For 9 crystals of two elements, the Fermi velocity and maximum atomic spin moment were calculated with revPBE using SIESTA, and the results are collected in the following table. Relaxed structures were taken from a prior step with PBEsol.

```
crystal	mean Fermi velocity (×10⁵ m/s)	max. spin moment of an atom (μB)
NiCu (C2/m)	2.432	0.21
MnFe3 (P4/mmm)	2.580	2.34
NiPt (P4/mmm)	3.267	0.75
CoAg2 (CdI2 type)	3.894	1.76
CrTe (NiAs type)	3.924	3.72
CoCu2 (CdI2 type)	4.044	1.54
CoIr2 (CdI2 type)	4.660	1.50
MnPt (CsCl type)	6.358	4.04
MnPd (CsCl type)	6.490	4.12
```

Where the Fermi velocity is higher, the maximum atomic spin moment is mostly larger too. Against this trend, CoIr2 has a higher Fermi velocity than MnFe3 (4.660 ×10⁵ m/s and 2.580 ×10⁵ m/s), but a maximum atomic spin moment that is smaller, 1.50 μB as opposed to 2.34 μB.

Averaged over the 3 crystals that contain manganese, the Fermi velocity is 5.143 ×10⁵ m/s. For the remaining crystals the mean is 3.704 ×10⁵ m/s. Of all the entries, MnPd reaches the highest Fermi velocity and NiCu the lowest Fermi velocity, at 6.490 ×10⁵ m/s and 2.432 ×10⁵ m/s respectively. CoAg2 and CrTe have nearly the same Fermi velocity, 3.894 ×10⁵ m/s and 3.924 ×10⁵ m/s, but clearly different maximum atomic spin moment, 1.76 μB and 3.72 μB.